## Computed density of states near the Fermi level, mean nearest-neighbour distance and formation energy for crystals that contain titanium

This table lists 12 crystals that contain titanium with their density of states near the Fermi level, mean nearest-neighbour distance and formation energy. All values were calculated with r2SCAN+rVV10 in the unnamed plane-wave code.

```
crystal       structure  DOS within 0.2 eV of the Fermi level (states/eV per atom)  mean nearest-neighbour distance (Å)  formation energy (eV/atom)
Ti2NiW           P4/mmm                                                      0.848                                2.656                      -0.187
TiNi5             F-43m                                                      0.969                                2.412                      -0.199
Sr2Ti2Bi2OF2     I4/mmm                                                      0.393                                2.434                      -2.388
Ti5Ta             P-62m                                                      1.341                                2.885                       0.061
Ti2WSe6            C2/m                                                      0.504                                2.535                      -0.968
TiPbTeO2           I4mm                                                      0.275                                2.313                      -1.734
TiSi               Pnma                                                      0.271                                2.472                      -0.826
TiB            I4_1/amd                                                      0.470                                2.099                      -0.886
Ti2CuW           P4/mmm                                                      0.941                                2.690                      -0.051
Sr2Ti2Sb2OF2     I4/mmm                                                      0.387                                2.416                      -2.504
Hf2TiC3          I4/mmm                                                      0.123                                2.218                      -1.073
Ti5Ni3           P4/mmm                                                      0.960                                2.589                      -0.295
```

Sorting by density of states near the Fermi level brings out a trend: the formation energy is mostly higher where the density of states near the Fermi level is higher, even if not in every case. Not every pair follows this. Sr2Ti2Bi2OF2 has a higher density of states near the Fermi level than TiSi, 0.393 states/eV per atom against 0.271 states/eV per atom, yet its formation energy is lower: -2.388 eV/atom against -0.826 eV/atom. At the top end of the density of states near the Fermi level range stands Ti5Ta with 1.341 states/eV per atom. The bottom end is Hf2TiC3 with 0.123 states/eV per atom. Averaged over the 3 crystals that contain nickel, the density of states near the Fermi level is 0.926 states/eV per atom, against 0.523 states/eV per atom for the rest.